### Volumes per atom across crystals of three elements

This screening covered 11 crystals of three elements. Their volumes per atom were computed with PBE+D3(BJ) in VASP and are collected in the table. The mean atomic mass is not a calculated result. It follows directly from the chemical formula.

```
crystal   structure  volume per atom (Å³)  mean atomic mass (u)
ZrTeSe       P6_3mc                  26.9                 99.27
MgIn2Se4      I-42d                  26.0                 81.40
Hf2Te2C      I4/mmm                  24.6                124.84
AlBSb2          R3m                  23.4                 70.33
Sc6TeSe5       P3m1                  22.5                 66.02
Ti2TeSe3       P3m1                  22.3                 76.71
P6TeSe5        P3m1                  19.9                 59.02
NaHS         P4/nmm                  17.8                 18.69
MgSiN2       Pna2_1                  10.6                 20.10
AlAuH4         Cmmm                  10.2                 38.00
ZnBe3O4       I-42m                   8.0                 19.55
```

On the whole, the higher the mean atomic mass, the larger the volume per atom. Compare AlAuH4 and NaHS. The mean atomic mass of AlAuH4 (38.00 u) is higher than that of NaHS (18.69 u), but the volume per atom of AlAuH4 (10.2 Å³) is smaller than that of NaHS (17.8 Å³). The largest volume per atom in the table, 26.9 Å³, is found for ZrTeSe. At the other end, ZnBe3O4 has the smallest volume per atom, 8.0 Å³.